# Computed density and volume per atom for crystals that contain nitrogen

Here are the density and volume per atom of 10 crystals that contain nitrogen, as obtained from LDA calculations with VASP.

```
crystal  structure  density (g/cm³)  volume per atom (Å³)
Ta2N     CdI2 type             16.0                 13.02
Cu3N     ReO3 type              6.6                 12.95
TaN         P4/mmm             12.5                 12.90
TaCuN2        R-3m              9.4                 11.98
HfN      NiAs type             14.4                 11.11
AlN         P6_3mc              3.3                 10.25
H4BrN        P-43m              2.8                  9.74
AlN      NiAs type              4.1                  8.25
MoN2        P4/mbm              8.3                  8.23
Be3N2     P6_3/mmc              2.8                  6.59
```

There is a tendency for the volume per atom to be larger where the density is higher. HfN has a higher density than Cu3N (14.4 g/cm³ vs. 6.6 g/cm³), yet the volume per atom of HfN is smaller: 11.11 Å³ vs. 12.95 Å³. Mean atomic mass in u divided by volume per atom in Å³, times 1.6605, gives the density in g/cm³. The volume per atom ranges from 6.59 Å³ for Be3N2 up to 13.02 Å³ for Ta2N.